Computed values of minimum direct gaps for crystals that contain scandium

For 9 crystals that contain scandium, the minimum direct gaps were obtained from HSE06 calculations carried out with VASP, and the results are collected in the following table. The atomic positions and cell shapes had been optimized beforehand with PBE. Mean atomic masses are fixed by the chemical formula and therefore require no calculation.

| crystal | structure | mean atomic mass (u) | minimum direct gap (eV) |
|---|---|---|---|
| LaSc2GaO6 | R3 | 39.45 | 6.210 |
| ScTaO4 | P2_1/c | 48.32 | 5.234 |
| Sc2ZrPbO6 | Pmn2_1 | 48.43 | 4.335 |
| ScIn3O6 | R3 | 48.54 | 3.550 |
| ScAl2InN4 | P2/m | 33.72 | 3.180 |
| Sr2ScTaO6 | Pmm2 | 49.71 | 3.045 |
| ScBe2N2Cl | P-6m2 | 21.07 | 2.262 |
| ScAlSb2 | R3m | 78.86 | 1.971 |
| Sc3BN4 | Amm2 | 25.21 | 1.579 |

The values of the minimum direct gap and the mean atomic mass vary independently of each other in this table, as far as can be seen. For the 5 crystals that contain oxygen, the minimum direct gap averages 4.475 eV. The other crystals have a mean value of 2.248 eV. At the upper end of the range of minimum direct gaps stands LaSc2GaO6 with 6.210 eV, and at the lower end Sc3BN4 with 1.579 eV.